## Mean nearest-neighbour distance, density of states near the Fermi level, basal-plane Drude plasma energy and basal-plane product of resistivity and mean free path in a set of crystals that contain zirconium

The table below lists the mean nearest-neighbour distance, density of states near the Fermi level, basal-plane Drude plasma energy and basal-plane product of resistivity and mean free path of 16 crystals that contain zirconium, all of which were calculated with PBEsol in the unnamed code.

| crystal | structure | mean nearest-neighbour distance (Å) | DOS within 0.2 eV of the Fermi level (states/eV per atom) | basal-plane Drude plasma energy (eV) | basal-plane product of resistivity and mean free path (×10⁻¹⁶ Ω m²) |
|---|---|---|---|---|---|
| ZrVC2 | R-3m | 2.162 | 0.433 | 4.17 | 13.307 |
| ZrMoC2 | P-6m2 | 2.203 | 0.196 | 2.67 | 37.311 |
| Zr2Ta2CN | P3m1 | 2.204 | 0.613 | 3.00 | 15.564 |
| Zr3C2 | R-3m | 2.270 | 0.401 | 3.38 | 17.592 |
| ZrHf2CN2 | P-3m1 | 2.275 | 0.275 | 7.43 | 8.432 |
| Zr2C | CdI2 type | 2.281 | 0.693 | 3.63 | 14.928 |
| Zr2HfC3 | I4/mmm | 2.314 | 0.142 | 3.04 | 33.981 |
| LaZrN2 | R-3m | 2.358 | 0.266 | 5.48 | 13.125 |
| ZrWSi2 | P-6m2 | 2.454 | 0.764 | 4.70 | 9.854 |
| ZrWSi | P3m1 | 2.539 | 0.544 | 4.43 | 12.037 |
| ZrAs | wurtzite | 2.603 | 1.742 | 2.98 | 10.391 |
| ZrAs | R3m | 2.677 | 0.266 | 1.95 | 43.542 |
| ZrTiSi | P4/nmm | 2.689 | 0.849 | 4.09 | 9.978 |
| ZrTaNbRu3 | P4mm | 2.707 | 0.904 | 4.73 | 10.279 |
| Zr2Ir | I4/mcm | 2.785 | 1.183 | 3.51 | 11.700 |
| ZrTe | NiAs type | 2.898 | 0.357 | 2.65 | 35.796 |

The basal-plane Drude plasma energy ranges from 1.95 eV for ZrAs (R3m), which has the lowest basal-plane Drude plasma energy, up to 7.43 eV for ZrHf2CN2, which has the highest basal-plane Drude plasma energy. The basal-plane product of resistivity and mean free path and the basal-plane Drude plasma energy appear to be inversely linked, since a larger basal-plane product of resistivity and mean free path generally comes with a lower basal-plane Drude plasma energy in this set. Zr2C does not follow this trend, however: its basal-plane product of resistivity and mean free path is larger than that of ZrAs (wurtzite) (14.928 ×10⁻¹⁶ Ω m² against 10.391 ×10⁻¹⁶ Ω m²), yet its basal-plane Drude plasma energy, 3.63 eV, is higher than the 2.98 eV of ZrAs (wurtzite).